The electron affinity, ionisation energy and band gap of films that contain gallium

For this report I calculated the electron affinity, ionisation energy and band gap of 13 films that contain gallium, using PBEsol in SIESTA 5.4.2, and the results are gathered in the table below. Prior to the calculations reported here, each structure was relaxed with r2SCAN.

| crystal | crystal structure | film | electron affinity (eV) | ionisation energy (eV) | band gap (eV) |
|---|---|---|---|---|---|
| Ga2In3Sb2As3(11-20) | R3m | 6.5 Å | 4.45 | 4.8 | 0.4 |
| Al3GaBiAs3(11-20) | R3m | 10.3 Å | 4.19 | 4.6 | 0.4 |
| Ga2InSb3(010) | Imm2 | 13.5 Å | 3.84 | 4.4 | 0.6 |
| AlGaIn4N6(010) | Cm | 15.3 Å | 4.36 | 5.1 | 0.7 |
| Ga2PN(11-20) | P3m1 | 5.3 Å | 4.27 | 5.3 | 1.0 |
| GaInP2(11-20) | R3m | 8.0 Å | 3.87 | 5.2 | 1.3 |
| Ga3AlAs4(11-20) | P3m1 | 10.0 Å | 3.80 | 5.2 | 1.4 |
| AlGa2As2P(010) | Cm | 4.0 Å | 3.61 | 5.5 | 1.9 |
| ScGaN2(11-20) | P3m1 | 10.1 Å | 2.19 | 4.2 | 2.0 |
| AlGaIn2P4(010) | Cm | 4.0 Å | 3.59 | 5.6 | 2.0 |
| AlGa3InP5(11-20) | R3m | 3.9 Å | 3.65 | 5.6 | 2.0 |
| ScAl2GaO6(10-10) | P-3m1 | 5.4 Å | 4.13 | 6.4 | 2.3 |
| MgScGaO4(11-20) | R3m | 6.6 Å | 2.43 | 5.7 | 3.3 |

Broadly speaking, the electron affinity falls as the band gap rises, though there are some exceptions. ScAl2GaO6(10-10) and AlGa2As2P(010) are a case where the tendency fails, since ScAl2GaO6(10-10) has the larger band gap (2.3 eV compared with 1.9 eV) but an electron affinity that is larger (4.13 eV compared with 3.61 eV). Likewise, AlGaIn4N6(010) has a larger band gap than Al3GaBiAs3(11-20) (0.7 eV and 0.4 eV respectively), but the electron affinity of AlGaIn4N6(010) is larger, with 4.36 eV against 4.19 eV.